The following table holds volume per atom, bulk modulus, formation energy and density of 10 crystals of space group P6_3/mmc, as computed with r2SCAN in the unnamed code.

\begin{tabular}{lrrrr}
\hline
crystal & volume per atom (Å³) & bulk modulus (GPa) & formation energy (eV/atom) & density (g/cm³) \\
\hline
Zn3Pt2 & 16.988 & 123.20 & -0.347 & 11.5 \\
Zr2HfC & 18.503 & 127.95 & -0.531 & 8.4 \\
Hf3AlC2 & 15.243 & 164.04 & -0.936 & 10.6 \\
TiMoN2 & 9.803 & 324.79 & -1.077 & 7.3 \\
TaPbS2 & 21.965 & 78.47 & -1.027 & 8.5 \\
Zr2RuN & 15.159 & 197.94 & -1.058 & 8.1 \\
ThAl3 & 21.235 & 89.28 & -0.438 & 6.1 \\
Zr2RuB & 16.461 & 152.85 & -0.283 & 7.4 \\
ScZn4InO7 & 12.322 & 154.28 & -2.043 & 5.5 \\
GaInTe3 & 32.281 & 44.57 & -0.177 & 5.8 \\
\hline
\end{tabular}

The table shows the volume per atom mostly running against the bulk modulus: higher bulk modulus, smaller volume per atom. Compare Zr2HfC with Zn3Pt2: the bulk modulus of Zr2HfC is higher (127.95 GPa against 123.20 GPa), and still its volume per atom is larger, at 18.503 Å³ against 16.988 Å³. TiMoN2 has the highest bulk modulus in the table, at 324.79 GPa, and GaInTe3 the lowest, at 44.57 GPa.